Calculations with HSE06, run in the unnamed code, supply the change in volume per atom and gap between filled and empty levels of the 7 silver-doped crystals that contain sulfur in the table.

```json
[
  {"crystal": "CdCu2GeS4", "crystal structure": "Pmn2_1", "defect": "Ag-doped, cell of 32 atoms", "change in volume (%)": -0.6, "gap between filled and empty levels (eV)": 0.000},
  {"crystal": "CdCu2SiS4", "crystal structure": "Pmn2_1", "defect": "Ag-doped, cell of 32 atoms", "change in volume (%)": -0.5, "gap between filled and empty levels (eV)": 0.000},
  {"crystal": "In2S3", "crystal structure": "R-3c", "defect": "Ag-doped, cell of 40 atoms", "change in volume (%)": -0.4, "gap between filled and empty levels (eV)": 0.791},
  {"crystal": "MgHgS2", "crystal structure": "Cm", "defect": "Ag-doped, cell of 32 atoms", "change in volume (%)": 0.2, "gap between filled and empty levels (eV)": 0.000},
  {"crystal": "BaYCuS3", "crystal structure": "Cmcm", "defect": "Ag-doped, cell of 36 atoms", "change in volume (%)": 0.9, "gap between filled and empty levels (eV)": 2.196},
  {"crystal": "CuBS2", "crystal structure": "I-42d", "defect": "Ag-doped, cell of 40 atoms", "change in volume (%)": 1.4, "gap between filled and empty levels (eV)": 2.776},
  {"crystal": "Cu2SiS3", "crystal structure": "Cmc2_1", "defect": "Ag-doped, cell of 36 atoms", "change in volume (%)": 1.6, "gap between filled and empty levels (eV)": 2.509}
]
```

As a rule, the crystals with the larger gap between filled and empty levels also show the larger change in volume per atom. One exception involves Ag-doped In2S3 and Ag-doped MgHgS2. Although Ag-doped In2S3 has the larger gap between filled and empty levels, with 0.791 eV against 0.000 eV, its change in volume per atom of -0.4 % is smaller than that of Ag-doped MgHgS2, 0.2 %.